### The volume per atom and density of some crystals of two elements

Below are 13 crystals of two elements. Their volume per atom and density come from calculations with OFR2 in VASP 6.6.1.

| crystal | structure | volume per atom (Å³) | density (g/cm³) |
|---|---|---|---|
| ScN | rock salt | 11.28 | 4.338 |
| AlRu | CsCl type | 13.18 | 8.064 |
| NiSn | NiAs type | 16.79 | 8.774 |
| BeTe | NiAs type | 19.07 | 5.948 |
| SiSn | Pmma | 26.60 | 4.583 |
| WMo | P4/nmm | 15.60 | 14.888 |
| CdO | P6_3/mmc | 15.35 | 6.947 |
| PtRu5 | P-6m2 | 13.71 | 14.143 |
| WMo | CsCl type | 15.60 | 14.894 |
| PtSi2 | fluorite | 15.93 | 8.730 |
| Ti2W | Cmcm | 16.26 | 9.520 |
| Re3Si | Pm-3n | 14.08 | 17.301 |
| NiSi2 | fluorite | 13.03 | 4.878 |

The volume per atom is largest for SiSn, at 26.60 Å³. It is smallest for ScN, at 11.28 Å³. We see no clear link between the density and the volume per atom here. Density equals mean atomic mass divided by volume per atom. The mass is in u and the volume in Å³. Multiplying by 1.6605 gives g/cm³.